### The density of states near the Fermi level and lattice parameter a of crystals with the hcp structure from calculation

We calculated the density of states near the Fermi level and lattice parameter a of 12 crystals with the hcp structure with optB88-vdW in SIESTA. The table collects the results.

```
crystal  DOS within 0.2 eV of the Fermi level (states/eV per atom)   a (Å)
Tl                                                           0.451  3.6329
Pb                                                           0.582  3.5349
Sc                                                           1.967  3.2917
Mg                                                           0.369  3.1737
Li                                                           0.487  3.0234
Ag                                                           0.280  2.9305
Al                                                           0.441  2.8492
Pt                                                           1.952  2.7758
Ir                                                           1.252  2.7594
Ru                                                           0.875  2.7355
Cu                                                           0.311  2.5439
Fe                                                           1.239  2.4621
```

The density of states near the Fermi level and the lattice parameter a show no clear relation in this table. The lattice parameter a is largest for Tl (3.6329 Å) and smallest for Fe (2.4621 Å).